**Crystals that contain yttrium: band gap and effective electron mass**

Below are band gap and effective electron mass of 10 crystals that contain yttrium. The values come from PBEsol calculations run in Quantum ESPRESSO.

```
crystal,structure,band gap (eV),electron mass (mₑ)
YAlO3,cubic perovskite,2.82,0.453
YScO3,P-3m1,3.55,1.027
LaYGa2O6,I-42m,3.68,0.777
YAlAsN,P3m1,1.61,0.826
YScP2O8,I-4m2,4.36,3.092
YAl4GaN6,P3m1,2.48,0.324
YAl2In2N5,I-4m2,0.93,0.167
La4Y2O9,R3,3.95,1.059
LaYIn2O6,P4/mmm,1.60,0.633
Y2Sc2AlN5,Cm,0.38,0.261
```

A larger band gap generally goes with a larger effective electron mass, though not in every case. YAlO3 and YAlAsN go against this tendency. YAlO3 has the larger band gap (2.82 eV against 1.61 eV), yet its effective electron mass is smaller: 0.453 mₑ against 0.826 mₑ. Averaged over the 5 crystals that contain aluminium, effective electron mass is 0.406 mₑ. Over the remaining crystals it is 1.318 mₑ.